The table below summarises the surface energy and work function of 15 films with (001) faces. All values were obtained from r2SCAN calculations performed in GPAW 26.7.0.

```
crystal       crystal structure    film  surface energy (J/m²)  work function (eV)
TiIrSi2(001)             P2_1/m  12.0 Å                  1.858                 5.0
NiSi(001)                 P2_13   6.7 Å                  0.915                 4.7
TiSi(001)                  Pnma   9.9 Å                  2.564                 4.1
Ti2AlCu(001)             P2_1/m  22.5 Å                  2.553                 4.1
In(001)                  I4/mmm  20.2 Å                  0.406                 4.1
La(001)                     fcc   7.7 Å                  0.702                 2.7
Ti2VN3(001)              I4/mmm   6.3 Å                  1.198                 2.9
Zr2Cu(001)               I4/mmm  11.0 Å                  2.308                 3.9
PtGe2(001)                 Pnnm   4.4 Å                  1.089                 4.8
NiSbS(001)                P2_13  11.7 Å                  0.497                 4.8
Al2Ru(001)                 Fddd   6.6 Å                  2.029                 4.4
TiCu2(001)                 Cmcm   8.7 Å                  1.764                 4.6
TaW3Si8(001)               C2/m   7.9 Å                  2.386                 4.4
TaC(001)              rock salt   4.5 Å                  1.810                 3.1
TiGe2(001)                 Fddd   6.5 Å                  1.700                 4.1
```

TiSi(001) shows the highest surface energy of the set (2.564 J/m²). At the other end lies In(001), with 0.406 J/m². Within this set, the surface energy shows no evident dependence on the work function. Among the 3 crystals that contain copper, the mean surface energy is 2.208 J/m². The remaining crystals have a mean of 1.429 J/m².